# Point defects in crystals that contain sulfur: calculated maximum gap near the Fermi level and maximum atomic spin moment

This screening covered 7 point defects in crystals that contain sulfur. Their maximum gap near the Fermi level and maximum atomic spin moment were computed with LDA in SIESTA and are collected in the table. Before these calculations, all structures were relaxed with a different method, r2SCAN+D3(BJ).

| crystal | crystal structure | defect | max. gap near the Fermi level (eV) | max. spin moment of an atom (μB) |
|---|---|---|---|---|
| Hg3Bi2S2Cl8 | C2/m | 16.7% Pb | 2.6 | 0.17 |
| SbSI | Pnma | Te-doped, cell of 24 atoms | 1.0 | 0.58 |
| SnS2 | CdI2 type | B-doped, cell of 27 atoms | 0.8 | 0.27 |
| Ga2SeS | R3m | Se-on-Ga antisite (next to 1 Ga and 3 Se), cell of 28 atoms | 0.8 | 0.36 |
| BiSI | Pnma | Bi-on-S antisite, cell of 24 atoms | 0.7 | 0.25 |
| Hf2SeS3 | P3m1 | far pair of Cl dopants, cell of 24 atoms | 0.5 | 0.00 |
| Ga2In2Se3S | P3m1 | Mn-doped, cell of 32 atoms | 0.3 | 4.06 |

Of all the crystals in the table, Mn-doped Ga2In2Se3S has the largest maximum atomic spin moment (4.06 μB) and Hf2SeS3 (far pair of Cl dopants) has the smallest maximum atomic spin moment (0.00 μB). We see no consistent pattern linking maximum gap near the Fermi level to maximum atomic spin moment among these crystals.